### Exercise: mean nearest-neighbour distance and density of states near the Fermi level for films with (11-20) faces

We look at 8 films with (11-20) faces. The table gives their mean nearest-neighbour distance and density of states near the Fermi level. The values were calculated in CP2K with PBEsol.

```json
[
  {"crystal": "PtTeSe(11-20)", "crystal structure": "P3m1", "film": "5.9 Å", "mean nearest-neighbour distance (Å)": 2.5238, "DOS within 0.2 eV of the Fermi level (states/eV per atom)": 0.346},
  {"crystal": "TaN(11-20)", "crystal structure": "WC type", "film": "7.3 Å", "mean nearest-neighbour distance (Å)": 2.1298, "DOS within 0.2 eV of the Fermi level (states/eV per atom)": 0.529},
  {"crystal": "Nb2CN(11-20)", "crystal structure": "P-3m1", "film": "10.5 Å", "mean nearest-neighbour distance (Å)": 2.1412, "DOS within 0.2 eV of the Fermi level (states/eV per atom)": 0.559},
  {"crystal": "MoP(11-20)", "crystal structure": "WC type", "film": "9.6 Å", "mean nearest-neighbour distance (Å)": 2.4198, "DOS within 0.2 eV of the Fermi level (states/eV per atom)": 0.858},
  {"crystal": "NbN(11-20)", "crystal structure": "WC type", "film": "7.4 Å", "mean nearest-neighbour distance (Å)": 2.1433, "DOS within 0.2 eV of the Fermi level (states/eV per atom)": 0.547},
  {"crystal": "CaSi2(11-20)", "crystal structure": "–", "film": "10 Å, Ca at the surface", "mean nearest-neighbour distance (Å)": 2.6299, "DOS within 0.2 eV of the Fermi level (states/eV per atom)": 0.271},
  {"crystal": "NbVCO(11-20)", "crystal structure": "R3m", "film": "4.6 Å", "mean nearest-neighbour distance (Å)": 2.0091, "DOS within 0.2 eV of the Fermi level (states/eV per atom)": 0.604},
  {"crystal": "Ca3La2Si10(11-20)", "crystal structure": "–", "film": "10 Å, La at the surface", "mean nearest-neighbour distance (Å)": 2.6185, "DOS within 0.2 eV of the Fermi level (states/eV per atom)": 0.327}
]
```

Of all the crystals, MoP(11-20) has the highest density of states near the Fermi level. It is 0.858 states/eV per atom. At the other end stands CaSi2(11-20), with 0.271 states/eV per atom. The density of states near the Fermi level and the mean nearest-neighbour distance mostly move in opposite ways. A crystal with a higher density of states near the Fermi level usually has a smaller mean nearest-neighbour distance. MoP(11-20) has a higher density of states near the Fermi level than TaN(11-20) (0.858 states/eV per atom against 0.529 states/eV per atom). Yet its mean nearest-neighbour distance is larger: 2.4198 Å against 2.1298 Å.